### Computed work function and density of states near the Fermi level of films that contain platinum

For each of 11 films that contain platinum, the work function and density of states near the Fermi level were calculated with PBE in CP2K and entered in the table below. Structural relaxation preceded these calculations and was done with LDA.

```
crystal         crystal structure   film  work function (eV)  DOS within 0.2 eV of the Fermi level (states/eV per atom)
CuPtSn2(10-10)              P-3m1  7.1 Å               4.246                                                      0.442
Pt3Se4S2(010)                  Cm  7.4 Å               5.032                                                      0.516
InPt2As(100)               Pmn2_1  7.4 Å               4.587                                                      0.373
PdPt(100)                  P4/nmm  4.1 Å               4.934                                                      2.462
Pt2SiGe(010)               Pmc2_1  6.0 Å               4.660                                                      0.540
NiPtSi2(110)                 P4mm  9.2 Å               4.872                                                      0.212
PdPtSi2(010)               Pmc2_1  5.9 Å               4.986                                                      0.522
Au2PtIr(11-20)              P-6m2  6.9 Å               5.062                                                      0.962
LuPtBi(110)          half-Heusler  6.9 Å               3.769                                                      0.316
CuPt(110)                    P4mm  7.7 Å               5.230                                                      0.748
MnPt3(111)             Cu3Au type  6.7 Å               5.175                                                      1.042
```

On the whole, the work function is larger where the density of states near the Fermi level is higher. A departure from this is found for CuPtSn2(10-10) and NiPtSi2(110). Although the density of states near the Fermi level of CuPtSn2(10-10) is higher (0.442 states/eV per atom versus 0.212 states/eV per atom), its work function is smaller (4.246 eV versus 4.872 eV).